The table below lists the densities of states near the Fermi level of 6 crystals of four elements, calculated with r2SCAN+D3(BJ) in VASP. Structural relaxation was carried out separately, using PBE, before the properties were calculated. The calculations do not produce the mean atomic mass, which is determined by the formula of each crystal.

| crystal | structure | mean atomic mass (u) | DOS within 0.2 eV of the Fermi level (states/eV per atom) |
|---|---|---|---|
| Ga3InSb2P2 | Pm | 78.68 | 0.030 |
| Ga2In3As3N2 | R3m | 73.67 | 0.140 |
| Si2Ge2SnC | Cm | 55.36 | 0.144 |
| Li2Mg3As2S | P4/mmm | 33.59 | 0.169 |
| Li4In2SnPb | R-3m | 72.91 | 0.300 |
| CdCuGe2O6 | R3 | 41.72 | 0.357 |

Sorting the table by mean atomic mass shows the density of states near the Fermi level generally decreasing, with some exceptions. The tendency does not hold for Li4In2SnPb and Si2Ge2SnC. The mean atomic mass is 72.91 u for Li4In2SnPb and 55.36 u for Si2Ge2SnC, while the density of states near the Fermi level is 0.300 states/eV per atom and 0.144 states/eV per atom respectively, so the density of states near the Fermi level of Li4In2SnPb is higher. For Ga2In3As3N2, the mean atomic mass is 73.67 u and the density of states near the Fermi level 0.140 states/eV per atom. For Li4In2SnPb, the figures are 72.91 u and 0.300 states/eV per atom, so a similar mean atomic mass comes with a clearly different density of states near the Fermi level.